# Results for crystals of space group P6/mmm: density and volume per atom

Using the unnamed code at the PBE level, we obtain the density and volume per atom of 9 crystals of space group P6/mmm, listed in the table. The mean atomic mass does not come from the calculations. It follows from the formula.

\begin{tabular}{lrrr}
\hline
crystal & density (g/cm³) & mean atomic mass (u) & volume per atom (Å³) \\
\hline
CuOs2 & 17.17 & 148 & 14.3 \\
Cr & 7.29 & 52 & 11.8 \\
HfNiP2 & 7.09 & 75 & 17.5 \\
IrAs7 & 4.74 & 90 & 31.4 \\
Y2SiO & 4.09 & 55 & 22.5 \\
Al3Rh2 & 4.03 & 57 & 23.6 \\
Rb2Nb & 3.69 & 88 & 39.5 \\
In5O & 3.65 & 98 & 44.8 \\
ScAl3As4 & 3.58 & 53 & 24.7 \\
\hline
\end{tabular}

In most cases a larger volume per atom comes with a lower density. A case that does not fit is the comparison of IrAs7 (volume per atom 31.4 Å³, density 4.74 g/cm³) with Al3Rh2 (volume per atom 23.6 Å³, density 4.03 g/cm³), where the larger volume per atom is accompanied by a higher density. Density is mean atomic mass over volume per atom. For IrAs7 the volume per atom is larger than for Al3Rh2, but the mean atomic mass is also larger, 90 u against 57 u. This heavier mass makes IrAs7 the denser crystal. Among the crystals, In5O reaches the largest volume per atom with 44.8 Å³, while Cr shows the smallest volume per atom with 11.8 Å³.